With optB88-vdW in CP2K, we calculate the effective electron mass and band gap of 6 sheets that contain tellurium and list them below. PBE+D3(BJ) supplies the relaxed structures on which these calculations rest.

| crystal | form | electron mass (mₑ) | band gap (eV) |
|---|---|---|---|
| BiSbTe2Se | 2 layers | 0.106 | 0.402 |
| Bi2Sb2Te4SeS | 2 layers | 0.117 | 0.440 |
| Ga2TeSe | 3 layers | 0.137 | 0.519 |
| GaInTeSe | 2 layers | 0.160 | 0.821 |
| WMoTeSe3 | 2 layers | 0.537 | 0.894 |
| CdMoTeO6 | 2 layers | 1.101 | 3.103 |

In this table, the order by effective electron mass and the order by band gap agree completely. We find the largest effective electron mass for CdMoTeO6, at 1.101 mₑ, and the smallest effective electron mass for BiSbTe2Se, at 0.106 mₑ.